### Minimum direct gap, effective hole mass and effective electron mass of crystals of three elements

This table holds minimum direct gap, effective hole mass and effective electron mass for 6 crystals of three elements, each obtained from revPBE+D3 calculations run in SIESTA. The crystal structures had been relaxed with PBE before these calculations.

| crystal | structure | minimum direct gap (eV) | hole mass (mₑ) | electron mass (mₑ) |
|---|---|---|---|---|
| GaAlN2 | Cm | 2.9 | 0.647 | 0.24 |
| GaAlAs2 | Cm | 1.1 | 0.189 | 0.09 |
| GeSnO4 | Pmn2_1 | 0.6 | 1.510 | 0.17 |
| AlGa5As6 | Cm | 0.6 | 0.093 | 0.04 |
| GeSnO4 | P2_1/c | 0.6 | 1.574 | 0.17 |
| GaAlSb2 | Cm | 0.5 | 0.108 | 0.05 |

Where the effective hole mass is larger, the effective electron mass is usually larger too. GeSnO4 (P2_1/c) and GaAlN2 go against this: GeSnO4 (P2_1/c) has the larger effective hole mass (1.574 mₑ against 0.647 mₑ), yet its effective electron mass is smaller, 0.17 mₑ against 0.24 mₑ. Of all entries, GaAlN2 reaches the largest effective electron mass (0.24 mₑ), while AlGa5As6 has the smallest (0.04 mₑ).